Below are the densities of states near the Fermi level of 21 crystals of four elements. The values come from PBEsol calculations done in FLEUR MaX-R8.1, not from measurement. We did not relax the structures with the same method: that step was done with r2SCAN. No calculation was needed for the mean atomic mass, which is given by the formula.

```
crystal              DOS within 0.2 eV of the Fermi level (states/eV per atom)  mean atomic mass (u)
Ta2NbVN4 (Pmm2)                                                           0.09                  70.2
YMg2AsC (P4mm)                                                            0.10                  44.9
Cd2Ge2TeS3 (Pmmm)                                                         0.12                  74.2
NiPt2IrSi4 (Pm)                                                           0.25                  94.2
CoNiSiGe (Pm)                                                             0.35                  54.6
Ti4AlGeC2 (P-6m2)                                                         0.39                  39.4
ZrNb3Al2C2 (P3m1)                                                         0.40                  56.0
ZrHfMoN3 (I4mm)                                                           0.46                  67.9
ZrTaCo4Si4 (Cmmm)                                                         0.47                  62.0
NiAuPd4Sn2 (Pmmm)                                                         0.47                 114.8
InAg4Sn2Sb (I4/mmm)                                                       0.47                 113.2
Zr3Al3NiCu2 (P-62m)                                                       0.54                  60.0
HfNb2V2N5 (R3m)                                                           0.61                  53.6
Al3NiPtMo (Amm2)                                                          0.65                  71.8
Ti4AlCoN2 (P-6m2)                                                         0.74                  38.2
TiTaNbRu3 (P4mm)                                                          0.79                 104.2
TiAl3Co3Mo (R-3m)                                                         0.80                  50.2
TiTaCoRu (P4mm)                                                           0.81                  97.2
ZrTiIrMo (F-43m)                                                          0.85                 106.8
NbVSiC (R3m)                                                              0.92                  46.0
CoNiCuIr (P3m1)                                                           1.07                  93.3
```

The density of states near the Fermi level ranges from 0.09 states/eV per atom for Ta2NbVN4 to 1.07 states/eV per atom for CoNiCuIr. The mean atomic mass does not follow the density of states near the Fermi level in any clear way in this set. If we take only the 3 crystals that contain germanium, the mean density of states near the Fermi level is 0.29 states/eV per atom, compared with 0.58 states/eV per atom for the remaining ones.